## Crystals that contain oxygen: effective electron mass, minimum direct gap, effective hole mass and formation energy

The table below covers 8 crystals that contain oxygen. For each one it gives the effective electron mass, minimum direct gap, effective hole mass and formation energy as I computed them with MS-PBEl in VASP.

```
crystal    structure  electron mass (mₑ)  minimum direct gap (eV)  hole mass (mₑ)  formation energy (eV/atom)
CaInAsO       P6_3mc               0.132                     1.02             0.2                       -1.42
Sr2AgAuO4       C2/m               1.236                     1.84             0.8                       -1.49
MgZn4O5        I-4m2               0.203                     1.22             0.7                       -1.58
NaSr2AuO4     P4/mmm               0.661                     1.87             1.4                       -1.79
SrMoTeO6        P312               2.166                     1.44             1.5                       -1.85
Sr2LiAuO4     P4/mmm               1.018                     1.70             1.4                       -1.87
CaAlAsO       P6_3mc               0.318                     2.82             0.3                       -1.88
LiYO2       P6_3/mmc               0.519                     3.82             1.4                       -2.86
```

Of all the entries, CaInAsO comes out with the highest formation energy (-1.42 eV/atom), while the lowest formation energy belongs to LiYO2 (-2.86 eV/atom). The formation energy and the minimum direct gap run against each other fairly well: a higher formation energy mostly means a smaller minimum direct gap, with some exceptions. It doesn't hold for every pair. For Sr2AgAuO4 I get a formation energy of -1.49 eV/atom and a minimum direct gap of 1.84 eV, for SrMoTeO6 a formation energy of -1.85 eV/atom and a minimum direct gap of 1.44 eV, so Sr2AgAuO4 has the higher formation energy but its minimum direct gap is larger. NaSr2AuO4 and Sr2LiAuO4 break the trend as well. NaSr2AuO4 has the higher formation energy of the two (-1.79 eV/atom vs. -1.87 eV/atom), but its minimum direct gap of 1.87 eV is larger than the 1.70 eV I get for Sr2LiAuO4. SrMoTeO6 and CaAlAsO have nearly the same formation energy (-1.85 eV/atom and -1.88 eV/atom), but their minimum direct gap differs clearly: 1.44 eV against 2.82 eV.